Lattice parameter a, minimum optical phonon frequency, Debye temperature and shear modulus of crystals with the half-Heusler structure

We begin with a table of 14 crystals with the half-Heusler structure and their lattice parameter a, minimum optical phonon frequency, Debye temperature and shear modulus. The values come from calculations with r2SCAN, carried out in the unnamed code.

| crystal | a (Å) | min. optical phonon at Γ (cm⁻¹) | elastic Debye temperature (K) | shear modulus (GPa) |
|---|---|---|---|---|
| TiPtSi | 5.8676 | 255.9 | 383.2 | 77.5 |
| ZrPtSi | 6.1068 | 209.6 | 344.0 | 69.5 |
| TiPtGe | 5.9472 | 197.0 | 333.8 | 67.4 |
| VFeBi | 5.8906 | 193.7 | 239.5 | 34.4 |
| VRuSi | 5.6834 | 192.5 | 306.8 | 33.1 |
| NbRuSi | 5.8864 | 188.8 | 362.6 | 55.8 |
| HfPtSi | 6.0720 | 183.5 | 310.8 | 72.9 |
| AlCuAg | 5.8667 | 168.7 | 156.0 | 9.1 |
| ScPtSb | 6.3522 | 153.7 | 303.7 | 60.4 |
| ZnGaAu | 6.0427 | 139.4 | 133.1 | 10.7 |
| CuAgPt | 5.8343 | 137.2 | 196.8 | 27.1 |
| LuPtBi | 6.6213 | 117.7 | 214.0 | 45.8 |
| CuAgSn | 6.1236 | 116.4 | 209.8 | 23.4 |
| InCuAg | 6.1172 | 113.0 | 162.1 | 13.6 |

The shear modulus of TiPtSi, 77.5 GPa, is the highest in the table, while that of AlCuAg, 9.1 GPa, is the lowest. If we compare the Debye temperature with the shear modulus, we see a general tendency for a higher Debye temperature to come with a higher shear modulus. We should not read too much into this tendency. For NbRuSi the Debye temperature is 362.6 K and for HfPtSi it is 310.8 K, so NbRuSi has the higher Debye temperature. Its shear modulus, however, is lower, at 55.8 GPa against 72.9 GPa. Likewise, VRuSi has a higher Debye temperature than LuPtBi (306.8 K and 214.0 K), and still its shear modulus is lower, at 33.1 GPa for VRuSi and 45.8 GPa for LuPtBi. The Debye temperature is almost the same for VRuSi and HfPtSi, at 306.8 K and 310.8 K. Their shear moduli, 33.1 GPa and 72.9 GPa, differ clearly. Consider TiPtSi 77.5 GPa, ZrPtSi 69.5 GPa, HfPtSi 72.9 GPa. One element is replaced by the next one down the same group, yet the shear modulus shows no steady trend along the way. If we take the 4 crystals that contain copper, their mean shear modulus is 18.3 GPa. For the remaining crystals it is 52.8 GPa.